Computed density, lattice parameter a and minimum direct gap for crystals of space group I-4m2 that contain phosphorus

I calculated the density, lattice parameter a and minimum direct gap of 8 crystals of space group I-4m2 that contain phosphorus with r2SCAN+rVV10 in VASP and list the results in the table below. The mean atomic mass in the table is not a result of the calculations but follows directly from each formula.

| crystal | density (g/cm³) | a (Å) | minimum direct gap (eV) | mean atomic mass (u) |
|---|---|---|---|---|
| In3As2P | 5.3 | 4.26 | 0.4 | 87.55 |
| InB2PN2 | 5.0 | 3.06 | 0.3 | 32.57 |
| Ga3As2P | 5.0 | 3.95 | 1.4 | 65.00 |
| Ga3SbP2 | 4.8 | 4.00 | 0.8 | 65.48 |
| Ga3AsP2 | 4.6 | 3.90 | 1.7 | 57.67 |
| GaB2PN2 | 4.3 | 2.99 | 1.2 | 25.06 |
| Al3As2P | 3.3 | 3.96 | 2.1 | 43.63 |
| AlB2PN2 | 3.2 | 2.98 | 1.6 | 17.93 |

At the upper end of the lattice parameter a values lies In3As2P with 4.26 Å. At the lower end lies AlB2PN2 with 2.98 Å. Crystals with a larger lattice parameter a tend to have a higher mean atomic mass as well. Compare Al3As2P and Ga3As2P. The lattice parameter a of Al3As2P is larger (3.96 Å against 3.95 Å), but its mean atomic mass is lower (43.63 u against 65.00 u), contrary to the tendency.

Some of these crystals exist only on paper, and calculations like mine do not show whether all of them can be made.